The table below lists band gaps for 17 crystals that contain aluminium, calculated with PBEsol+D3 in GPAW 26.7.0. All calculations use structures relaxed previously with r2SCAN. Mean atomic mass comes from the formula alone, not from the calculations.

```
crystal	structure	mean atomic mass (u)	band gap (eV)
AlInP2	I-42d	51	1.569
AlInAs2	P3m1	73	0.494
Al6SbN5	Cm	29	0.000
InAlN2	I-42d	42	1.350
Al3GaSb3P	Pm	68	0.378
Al3InO6	Cm	29	3.214
AlGa3P4	Cm	45	1.414
KAlSnO4	P31c	36	2.730
Al3SbAs2	C222	59	0.838
AlGa2As3	Cm	65	0.774
Al3SbAs2	I-4m2	59	1.119
MgAl2C2	P-3m1	20	1.664
AlSb	zinc blende	74	1.165
AlInSbAs	P3m1	85	0.000
Al2SiO5	Cmcm	20	5.720
AlInSbAs	P-4m2	85	0.000
Al2GaN3	P-3m1	28	2.879
```

As band gap goes up, mean atomic mass mostly goes down: entries with a larger band gap usually show a lower mean atomic mass. AlSb goes against this: its band gap is larger than that of Al6SbN5 (1.165 eV against 0.000 eV), yet its mean atomic mass is higher (74 u against 29 u). Splitting the table, the 3 crystals that contain oxygen average 3.888 eV in band gap, against 0.975 eV for all others.